**Calculated volume per atom and band gap for crystals of space group P6_3mc**

This table gives calculated values of the volume per atom and band gap for 8 crystals of space group P6_3mc. All calculations were carried out with PBEsol in VASP.

| crystal | volume per atom (Å³) | band gap (eV) |
|---|---|---|
| MoGe2C3 | 12.2 | 0.0 |
| Si3GeC2 | 12.9 | 0.0 |
| CaGe2 | 23.0 | 0.0 |
| Zn2TeS | 23.5 | 0.2 |
| CdSe | 28.3 | 0.5 |
| Al2InN3 | 12.1 | 1.3 |
| Y2AlN3 | 15.3 | 1.7 |
| TiSiO4 | 20.6 | 4.1 |

For this set of crystals, the band gap neither rises nor falls consistently with the volume per atom. For the 3 crystals that contain germanium, the mean band gap comes to 0.0 eV. For all other crystals it is 1.6 eV.